This table collects calculated longitudinal speed of sound, density and Debye temperature for 8 crystals of four elements. The method throughout is PET-MAD-S 1.6, and the program is UPET.

```
crystal      structure  longitudinal speed of sound (km/s)  density (g/cm³)  elastic Debye temperature (K)
HfTaNbN3          I4mm                               5.792            12.30                            470
AlGa7Sb4As4         Pm                               4.449             5.23                            289
Mg2AlAgS4         Aem2                               5.488             2.94                            309
Ga2InAsN2         Imm2                               5.306             6.20                            349
Rb3KZnP2           R3m                               3.099             2.69                            159
Ag2SbPS6            Cm                               2.588             3.94                            163
TiVW2C2             Pm                               6.003            11.26                            443
AlGa7Sb4As4       P3m1                               4.413             5.21                            286
```

The longitudinal speed of sound ranges from 2.588 km/s for Ag2SbPS6 to 6.003 km/s for TiVW2C2. As a rule, crystals with a higher longitudinal speed of sound also have a higher Debye temperature, though the tendency is not strict.

Mg2AlAgS4 and Ga2InAsN2 show an exception. The longitudinal speed of sound is higher for Mg2AlAgS4 (5.488 km/s, against 5.306 km/s for Ga2InAsN2), yet the Debye temperature of Mg2AlAgS4 is lower: 309 K against 349 K. Of the crystals listed, 3 contain antimony. Their mean longitudinal speed of sound is 3.817 km/s, while that of the others is 5.138 km/s.